# Crystals of space group P4/nmm and their effective electron mass, effective hole mass and band gap

I ran 6 crystals of space group P4/nmm through GPAW at the r2SCAN level. The table gives their effective electron mass, effective hole mass and band gap. The structures were relaxed first, with PBEsol. These calculations used them as they were.

| crystal | electron mass (mₑ) | hole mass (mₑ) | band gap (eV) |
|---|---|---|---|
| SrClF | 0.54 | 1.56 | 6.49 |
| RbLiS | 0.35 | 1.11 | 3.57 |
| RbLiSe | 0.29 | 0.95 | 3.08 |
| BaAgTeF | 0.31 | 0.52 | 2.18 |
| RbNaO | 0.42 | 2.99 | 1.33 |
| ZnPbO2 | 0.29 | 0.80 | 0.69 |

Crystals with a larger effective electron mass mostly have a larger effective hole mass as well. It's a tendency, not a rule. RbLiSe and BaAgTeF are a counterexample. With 0.31 mₑ against 0.29 mₑ, BaAgTeF has the larger effective electron mass. But its effective hole mass is smaller: 0.52 mₑ, against 0.95 mₑ for RbLiSe.